**Distance to the site's neighbours, substitution energy and change in volume per atom of phosphorus-doped crystals**

The distance to the site's neighbours, substitution energy and change in volume per atom of 13 phosphorus-doped crystals, calculated at the LDA level with CP2K, are listed in the table.

```
crystal     crystal structure                                                               defect  mean distance to neighbours (Å)  substitution energy (eV)  change in volume (%)
GeSb4Te7                P-3m1                                            P-doped, cell of 36 atoms                             2.78                      0.92                  -2.1
GeBi2Te4                 R-3m                                            P-doped, cell of 28 atoms                             2.72                      1.07                  -2.5
BiSbTeSe2                  Cm                                            P-doped, cell of 30 atoms                             2.71                      1.20                  -1.5
Ge2SnTe2Se               P3m1                                            P-doped, cell of 24 atoms                             2.70                      0.84                  -1.8
Sb4Te5Se                  R3m                                            P-doped, cell of 40 atoms                             2.69                      0.96                  -1.2
TeSe                   P3_221  P-doped, +1.6% biaxial strain in the (0001) plane, cell of 24 atoms                             2.58                      0.60                  -1.8
ZrSeS                    C2/m                                            P-doped, cell of 36 atoms                             2.53                      2.50                  -0.8
TiMoTe2S2               P-6m2                                            P-doped, cell of 24 atoms                             2.45                      1.19                  -0.9
Hg4Te3S                 I-42m                                            P-doped, cell of 32 atoms                             2.44                      0.96                  -0.5
Si5Sn                    P3m1                                            P-doped, cell of 24 atoms                             2.43                      0.29                  -0.7
Ge7Sn                    P3m1                                            P-doped, cell of 32 atoms                             2.43                      0.39                  -0.3
Si6GeSn                 P-42m                                            P-doped, cell of 32 atoms                             2.33                      0.25                  -1.0
GeO2                 P4_2/mnm                                            P-doped, cell of 48 atoms                             1.75                      1.41                   0.4
```

The distance to the site's neighbours and the substitution energy of the listed crystals do not appear to be correlated in any clear way. The mean substitution energy is 0.44 eV for the 4 members that contain tin and 1.20 eV for the remainder of the set. The defect energies are calculated for neutral defects, with atoms exchanged with the pure elements.